### Films with (001) faces: mean nearest-neighbour distance and surface energy

For 11 films with (001) faces, the mean nearest-neighbour distance and surface energy were calculated with PBEsol. The calculations were done in SIESTA. The table shows the results.

| crystal | crystal structure | film | mean nearest-neighbour distance (Å) | surface energy (J/m²) |
|---|---|---|---|---|
| In(001) | I4/mmm | 6.7 Å | 3.289 | 0.50 |
| Nb3Au2(001) | I4/mmm | 15.1 Å | 2.821 | 1.98 |
| Nb(001) | bcc | 19.6 Å | 2.797 | 2.71 |
| Ga(001) | Cmce | 6.7 Å | 2.696 | 0.61 |
| KF(001) | rock salt | 10.8 Å | 2.615 | 0.26 |
| TiCu(001) | P4/nmm | 11.8 Å | 2.550 | 3.00 |
| CdO(001) | rock salt | 7.1 Å | 2.341 | 0.86 |
| NiAs2(001) | Pnnm | 5.4 Å | 2.272 | 1.42 |
| CuAsS(001) | Pnma | 8.1 Å | 2.224 | 1.17 |
| Sr2CuO3(001) | Immm | 18.8 Å | 2.132 | 0.77 |
| MoO2(001) | P4_2/mnm | 5.4 Å | 1.899 | 1.48 |

Knowing the mean nearest-neighbour distance of a crystal in this table does not help much to guess its surface energy. Among these crystals, the surface energy is highest for TiCu(001), with 3.00 J/m². It is lowest for KF(001), with 0.26 J/m².